## Table of density of states near the Fermi level and change in volume per atom for point defects in crystals that contain zinc

We calculate the density of states near the Fermi level and change in volume per atom of 11 point defects in crystals that contain zinc with r2SCAN, using the unnamed plane-wave code, and collect the results below.

\begin{tabular}{lrrrr}
\hline
crystal & crystal structure & defect & DOS within 0.4 eV of the Fermi level (states/eV per atom) & change in volume (\%) \\
\hline
BaZnPdSb2 & P4/nmm & P-doped, cell of 30 atoms & 0.278 & -1.565 \\
SrZn2Sb2 & P-3m1 & Se-doped, cell of 30 atoms & 0.117 & -0.615 \\
TaZnB4 & Pmmm & 3.12\% C & 0.165 & -0.047 \\
ZnNiSe2 & R-3m & Ga-doped, −1.6\% biaxial strain in the (0001) plane, cell of 28 atoms & 0.605 & 0.265 \\
LaZnSbS & P4/nmm & Sr-doped, cell of 32 atoms & 0.189 & 0.898 \\
La2MgZn3Al4 & P-4m2 & Hg-doped, cell of 30 atoms & 0.330 & 1.040 \\
ZnNiSn2 & P-3m1 & 16.7\% Ag, −2\% biaxial strain in the (0001) plane & 0.351 & 1.285 \\
Th2Zn & I4/mcm & 12.5\% Cd & 1.037 & 1.380 \\
VZn3 & Cu3Au type & In-doped, cell of 32 atoms & 0.461 & 1.798 \\
ZnCu & R-3m & In-doped, cell of 32 atoms & 0.256 & 2.207 \\
ZnCdO2 & R-3m & 7.14\% Cl & 0.040 & 6.058 \\
\hline
\end{tabular}

The change in volume per atom ranges from -1.565 % for P-doped BaZnPdSb2 up to 6.058 % for ZnCdO2 with 7.14% Cl. Across the table, the density of states near the Fermi level and the change in volume per atom vary without a clear connection. Crystals that contain antimony, 3 in all, average -0.427 % in change in volume per atom, against 1.748 % for the remainder.